## Results for crystals that contain cobalt: formation energy, Debye temperature and Poisson's ratio

Below you will find formation energy, Debye temperature and Poisson's ratio of 11 crystals that contain cobalt. The numbers come from MACE-MPA-0 calculations run in MACE.

```
crystal            formation energy (eV/atom)  elastic Debye temperature (K)  Poisson's ratio
CoCu2Ag (Pmmm)                          0.223                            262             0.38
Nb3CoAgMo3 (R3)                         0.142                            347             0.34
Co2NiRh (R-3m)                          0.083                            482             0.28
CoRu2Mo (P4/mmm)                        0.025                            490             0.29
CoNi6Pd (P4/mmm)                        0.017                            471             0.30
Fe4Co3Ni (Cmmm)                        −0.022                            481             0.31
NbCo6Mo (P4/mmm)                       −0.030                            475             0.29
MnGaCo2 (Heusler)                      −0.257                            482             0.27
CoNi5Pd2Si8 (Pm)                       −0.507                            469             0.31
MnCo4W3P4 (Pm)                         −0.509                            449             0.28
CoNiPd2Si4 (Pm)                        −0.512                            434             0.32
```

In most cases a higher Poisson's ratio goes along with a lower Debye temperature. Fe4Co3Ni and MnCo4W3P4 are a case where it does not hold. Fe4Co3Ni has 0.31 for Poisson's ratio and MnCo4W3P4 has 0.28, yet the Debye temperature of Fe4Co3Ni is higher, at 481 K against 449 K. Of all the crystals listed, CoCu2Ag has the highest Poisson's ratio (0.38) and MnGaCo2 the lowest (0.27).